# Minimum direct gap and electron affinity of films with (10-10) faces

The minimum direct gap and electron affinity given below were computed for 9 films with (10-10) faces at the r2SCAN level, with VASP used for all runs. The crystal structures had been relaxed beforehand with LDA, a different method from the one used here.

| crystal | crystal structure | film | minimum direct gap (eV) | electron affinity (eV) |
|---|---|---|---|---|
| GeS2(10-10) | P3_221 | 11.5 Å | 2.3 | 4.136 |
| CdSe(10-10) | – | 11 Å, Se at the surface | 1.6 | 4.219 |
| ZnS(10-10) | P6_3mc | 10.8 Å | 1.6 | 3.708 |
| Al5InSb6(10-10) | P31m | 13.1 Å | 1.5 | 3.946 |
| GaAs(10-10) | – | 10 Å, As at the surface | 1.5 | 3.770 |
| Cd3TeSe2(10-10) | – | 11 Å, Te at the surface | 1.2 | 4.025 |
| GeSn(10-10) | wurtzite | 11.1 Å, H-capped | 0.9 | 3.626 |
| Ga3SbAs2(10-10) | – | 10 Å, Sb at the surface | 0.7 | 3.824 |
| InN(10-10) | wurtzite | 12.2 Å | 0.4 | 4.779 |

The largest electron affinity in the table is found for InN(10-10) (4.779 eV), and the smallest electron affinity for GeSn(10-10) (3.626 eV). No clear relation between minimum direct gap and electron affinity is seen in this table.